**Table of density and mean nearest-neighbour distance for crystals of space group R-3m**

This table gives the density and mean nearest-neighbour distance of 13 crystals of space group R-3m. The values come from SevenNet-0 calculations run in SevenNet. The mean atomic mass is not a result of the calculations. It follows from the formula.

| crystal | density (g/cm³) | mean atomic mass (u) | mean nearest-neighbour distance (Å) |
|---|---|---|---|
| KHF2 | 1.8 | 20 | 1.53 |
| LiNiO2 | 4.6 | 24 | 2.03 |
| AlP | 2.2 | 29 | 2.34 |
| CaZnO2 | 4.8 | 34 | 2.27 |
| InAlN2 | 6.5 | 42 | 2.16 |
| CoPdRu2Si8 | 5.6 | 49 | 2.36 |
| GaAgO2 | 6.9 | 52 | 2.05 |
| InFe2Co4Si | 8.4 | 61 | 2.39 |
| GaInP2 | 5.4 | 62 | 2.64 |
| ScTaC2 | 8.6 | 62 | 2.27 |
| Co3NiPd4 | 10.2 | 83 | 2.65 |
| CsAuF2 | 7.3 | 92 | 2.70 |
| Hf2SiC | 10.4 | 99 | 2.42 |

A higher mean atomic mass tends to go with a larger mean nearest-neighbour distance. The rule does not hold for every pair. GaAgO2 and AlP go against this tendency. GaAgO2 has the higher mean atomic mass of the two (52 u against 29 u). Yet its mean nearest-neighbour distance is smaller (2.05 Å against 2.34 Å). CsAuF2 has the largest mean nearest-neighbour distance, with 2.70 Å. KHF2 has the smallest, with 1.53 Å.